# Band gap, mean nearest-neighbour distance, energy above the bulk and layer spacing of sheets that contain gold

The table below lists the band gap, mean nearest-neighbour distance, energy above the bulk and layer spacing of 6 sheets that contain gold, all of which I calculated with PBE+D3(BJ) in GPAW.

| crystal | form | band gap (eV) | mean nearest-neighbour distance (Å) | energy above the bulk (J/m²) | layer spacing (Å) |
|---|---|---|---|---|---|
| AuI | 3 layers | 1.406 | 2.66 | 0.334 | 6.992 |
| AuAsP2Se7 | 2 layers | 0.161 | 2.25 | 0.374 | 5.862 |
| AlAuSe2 | 4 layers | 0.424 | 2.45 | 0.429 | 5.427 |
| ScAuSeS | 3 layers | 0.000 | 2.48 | 0.480 | 6.310 |
| GaAuS2 | 2 layers | 0.000 | 2.36 | 0.489 | 6.261 |
| AuSe | 2 layers | 0.000 | 2.48 | 0.529 | 8.235 |

A larger band gap mostly goes with a lower energy above the bulk in this table. The energy above the bulk of AlAuSe2 is higher than that of AuAsP2Se7 (0.429 J/m² against 0.374 J/m²), even though AlAuSe2 has the larger band gap (0.424 eV against 0.161 eV). I find the highest energy above the bulk for AuSe and the lowest for AuI, at 0.529 J/m² and 0.334 J/m² respectively.